For each of 8 point defects in crystals that contain silicon, the table shows the change in volume per atom and distance to the site's neighbours. These figures were computed with PET-OMAD-S, using UPET 0.3.1.

| crystal | crystal structure | defect | change in volume (%) | mean distance to neighbours (Å) |
|---|---|---|---|---|
| Mg2Si | antifluorite | Ca-doped, cell of 24 atoms | 2.487 | 2.8251 |
| ZrSiS | P4/nmm | Sn-doped, −2.4% biaxial strain in the (001) plane, cell of 24 atoms | 1.368 | 2.8023 |
| NiPdSiGe | Pm | Bi-doped, cell of 32 atoms | 2.906 | 2.7629 |
| ZrTiSi2 | P2_1/m | 25% Al | 3.217 | 2.6870 |
| TiSi2 | Cmcm | Ta-doped, cell of 30 atoms | 0.490 | 2.6731 |
| Pd4SiGe | P-6 | Ga-doped, cell of 36 atoms | -0.040 | 2.6017 |
| SiGe | R3m | Sb-doped, cell of 42 atoms | 1.242 | 2.5998 |
| NiSi2 | fluorite | 12.5% Bi | 12.186 | 2.5665 |

The distance to the site's neighbours ranges from 2.5665 Å for NiSi2 with 12.5% Bi to 2.8251 Å for Ca-doped Mg2Si. Knowing the distance to the site's neighbours of a crystal here says little about its change in volume per atom.